Computed density of states near the Fermi level and Fermi velocity for crystals of space group P-6m2

For 12 crystals of space group P-6m2, the table gives the density of states near the Fermi level and Fermi velocity as obtained from PW91 calculations carried out with FLEUR. The atomic positions and cell shapes had already been relaxed with PBE before the present calculations. The mean atomic mass in the table is not a result of the calculations but follows directly from the chemical formula.

| crystal | mean atomic mass (u) | DOS within 0.2 eV of the Fermi level (states/eV per atom) | mean Fermi velocity (×10⁵ m/s) |
|---|---|---|---|
| Ni3Pd | 71 | 2.11 | 1.881 |
| Fe3Pd | 68 | 1.20 | 2.346 |
| Co3Pd | 71 | 1.02 | 2.895 |
| Nb2GeSn | 94 | 0.66 | 3.363 |
| Cr2AsP | 52 | 0.65 | 3.253 |
| Cr2BiP | 86 | 0.54 | 3.544 |
| TaWSi2 | 105 | 0.51 | 4.578 |
| NbMoN2 | 54 | 0.47 | 3.827 |
| TiWSi2 | 72 | 0.47 | 4.324 |
| HfWSi2 | 105 | 0.46 | 4.259 |
| ZrNbN2 | 53 | 0.39 | 4.156 |
| CaAlSi | 32 | 0.35 | 6.428 |

Of the crystals listed, Ni3Pd has the highest density of states near the Fermi level, 2.11 states/eV per atom, and CaAlSi the lowest, 0.35 states/eV per atom. Crystals with a higher density of states near the Fermi level tend to have a lower Fermi velocity, although the trend is not without exceptions. TaWSi2 and ZrNbN2 show that the rule can fail. The density of states near the Fermi level is higher for TaWSi2 (0.51 states/eV per atom) than for ZrNbN2 (0.39 states/eV per atom), whereas the Fermi velocity is higher for TaWSi2 (4.578 ×10⁵ m/s) than for ZrNbN2 (4.156 ×10⁵ m/s). Averaged over the 3 crystals that contain palladium, the density of states near the Fermi level is 1.44 states/eV per atom. For the remaining crystals the mean is 0.50 states/eV per atom.